## Comparison of volume per atom and formation energy across crystals of space group R3m

Calculations with MACE-MPA-0 in MACE 0.3.16 were carried out for 10 crystals of space group R3m, and the resulting volume per atom and formation energy are tabulated below.

| crystal | volume per atom (Å³) | formation energy (eV/atom) |
|---|---|---|
| Al6GaSbAs6 | 24.19 | -0.41 |
| ZnAlAuO4 | 11.80 | -1.47 |
| ZnIn2O4 | 13.63 | -1.62 |
| In2O3 | 13.98 | -1.65 |
| Mg3HgTe4 | 35.18 | -0.72 |
| Mg2SbCl | 26.64 | -0.69 |
| TaNbVC2 | 12.06 | -0.53 |
| HfSi6C7 | 11.36 | -0.15 |
| YAlO3 | 10.30 | -3.34 |
| HfTaNb2C3 | 12.87 | -0.64 |

If the crystals are sorted by formation energy, the values of volume per atom show no recognisable trend. At one end of the range lies Mg3HgTe4, whose volume per atom of 35.18 Å³ is the largest in the table. At the other end lies YAlO3, with 10.30 Å³. The 4 crystals that contain oxygen have a mean volume per atom of 12.43 Å³, whereas the mean for the others is 20.38 Å³.